Crystals that contain tin compared by band gaps

The table lists the band gaps of 9 crystals that contain tin, calculated with HSE12s in VASP. The structures had been relaxed beforehand with a different method, HSE06. Only the mean atomic mass is taken from the formula. The calculations do not supply it.

```
crystal     structure  band gap (eV)  mean atomic mass (u)
SnSiO4          F-43m            5.4                    35
SnO2         P6_3/mmc            4.0                    50
SiSn3O8          P3m1            4.3                    43
SnO2            Fd-3m            4.0                    50
Zn4SiSn3P8         C2            2.0                    56
SnS              Cmcm            0.6                    75
SnSiO4           Pmma            4.7                    35
SnO2           rutile            3.3                    50
Si3SnO8          P3m1            5.6                    28
```

Crystals with a larger band gap mostly have a lower mean atomic mass. The band gap ranges from 0.6 eV for SnS to 5.6 eV for Si3SnO8.